# Computed change in volume per atom and distance to the site's neighbours in silver-doped crystals that contain oxygen

Below are 12 silver-doped crystals that contain oxygen. Their change in volume per atom and distance to the site's neighbours come from PET-OMat-S calculations run in UPET 0.3.1.

| crystal | crystal structure | defect | change in volume (%) | mean distance to neighbours (Å) |
|---|---|---|---|---|
| CaHf2PbO6 | Imm2 | Ag-doped, cell of 40 atoms | 0.02 | 2.6082 |
| Zn3CdSO3 | Pm | Ag-doped, +1.5% biaxial strain in the (001) plane, cell of 32 atoms | 0.18 | 2.3884 |
| BiFeO3 | R3c | Ag-doped, cell of 30 atoms | -1.41 | 2.3516 |
| MgTiB2O6 | R-3 | Ag-doped, cell of 40 atoms | 2.94 | 2.2984 |
| MgGeO3 | R-3 | Ag-doped, cell of 40 atoms | 2.37 | 2.2894 |
| Mg3ZnO4 | Pm-3m | Ag-doped, cell of 32 atoms | 2.37 | 2.2694 |
| MgZn2CdO4 | Pm | Ag-doped, cell of 32 atoms | -0.31 | 2.2605 |
| Mg2GeO4 | spinel | Ag-doped, cell of 56 atoms | 1.46 | 2.2394 |
| Mg3CdO4 | Amm2 | Ag-doped, cell of 32 atoms | -0.24 | 2.2378 |
| ZnBeO2 | I-42d | Ag-doped, cell of 40 atoms | 1.46 | 2.2259 |
| SnO2 | Pbcn | Ag-doped, cell of 24 atoms | 0.11 | 2.1280 |
| Si3GeO8 | Immm | Ag-doped, cell of 36 atoms | 4.12 | 2.0101 |

Of the crystals in the table, Ag-doped Si3GeO8 has the largest change in volume per atom, 4.12 %, and Ag-doped BiFeO3 the smallest, -1.41 %. Sorted by distance to the site's neighbours, the crystals show no clear pattern in their changes in volume per atom. For Ag-doped Mg3ZnO4 the distance to the site's neighbours is 2.2694 Å and the change in volume per atom 2.37 %. For Ag-doped MgZn2CdO4 the distance to the site's neighbours is about the same, 2.2605 Å, but the change in volume per atom is -0.31 %.